For this exercise we calculated the mean nearest-neighbour distance, effective hole mass and effective electron mass of 6 crystals of space group I4/mmm with PBEsol, using GPAW, and collected the results in the table.

```
crystal    mean nearest-neighbour distance (Å)  hole mass (mₑ)  electron mass (mₑ)
BaO2                                      1.87             3.0               0.548
NaCuO                                     2.01             3.4               0.598
K2MgCl2F2                                 2.24             1.6               0.503
K2Na2H3Cl                                 2.57             1.1               0.557
CsAuI3                                    2.96             0.1               0.137
Cs5KTe2H2                                 3.05             0.5               0.408
```

- The mean nearest-neighbour distance ranges from 1.87 Å for BaO2 to 3.05 Å for Cs5KTe2H2.
- Compare the mean nearest-neighbour distance with the effective hole mass: where the first is larger, the second is usually smaller.
- NaCuO and BaO2 go against this. The mean nearest-neighbour distance is larger for NaCuO (2.01 Å) than for BaO2 (1.87 Å), whereas the effective hole mass of NaCuO, 3.4 mₑ, is larger than that of BaO2, 3.0 mₑ.